**Crystals of space group P2/m, with effective electron mass and lattice parameter b**

Here are 6 crystals of space group P2/m. The effective electron mass and lattice parameter b in each row come from LDA calculations run in GPAW 26.7.0.

```
crystal   electron mass (mₑ)   b (Å)
InCdS2Cl                0.19  3.6559
ScCdS2Cl                0.27  3.5771
HfPtS4                  0.43  3.5577
AlCdS2Cl                0.24  3.4186
PtSnO4                  1.80  3.1647
OsAsP                   0.79  2.9430
```

The effective electron mass ranges from 0.19 mₑ for InCdS2Cl up to 1.80 mₑ for PtSnO4. Crystals with a larger effective electron mass mostly have a smaller lattice parameter b. Compare ScCdS2Cl and AlCdS2Cl. The effective electron mass of ScCdS2Cl is larger, 0.27 mₑ against 0.24 mₑ, but its lattice parameter b is larger: 3.5771 Å against 3.4186 Å. Averaged over the 3 crystals that contain chlorine, the effective electron mass is 0.23 mₑ. Over the remaining ones it is 1.01 mₑ.